Below are gap between filled and empty levels and defect formation energy for 8 oxygen vacancies. Every value is a calculated result. The calculations used PBE and were run in Quantum ESPRESSO.

| crystal | crystal structure | defect | gap between filled and empty levels (eV) | defect formation energy (eV) |
|---|---|---|---|---|
| LaScSi2O7 | C2 | O vacancy (site 2 of 4), cell of 32 atoms | 3.71 | 5.7 |
| SrSb2O6 | P-31m | O vacancy, cell of 26 atoms | 1.47 | 3.5 |
| AlGaO3 | C2/m | O vacancy (next to 2 Al and 1 Ga), cell of 29 atoms | 2.63 | 5.8 |
| In2Si2O7 | C2/m | O vacancy (site 2 of 3), cell of 32 atoms | 2.33 | 5.1 |
| Sc2TiSiO7 | Cm | O vacancy (site 4 of 5), cell of 32 atoms | 1.08 | 6.0 |
| BaSrHf2O6 | P4/mmm | O vacancy (site 2 of 2), cell of 29 atoms | 0.73 | 6.4 |
| Sc2GaInO6 | R3 | O vacancy (site 2 of 2), cell of 39 atoms | 2.15 | 4.2 |
| MgZnO2 | R-3m | O vacancy (next to 6 Zn), cell of 31 atoms | 1.41 | 4.0 |

No clear tendency links the gap between filled and empty levels to the defect formation energy in these data. The defect formation energy is highest for the O vacancy in BaSrHf2O6 (6.4 eV) and lowest for the O vacancy in SrSb2O6 (3.5 eV). The workflow treats the defects as neutral. The reference for exchanged atoms is the pure elements.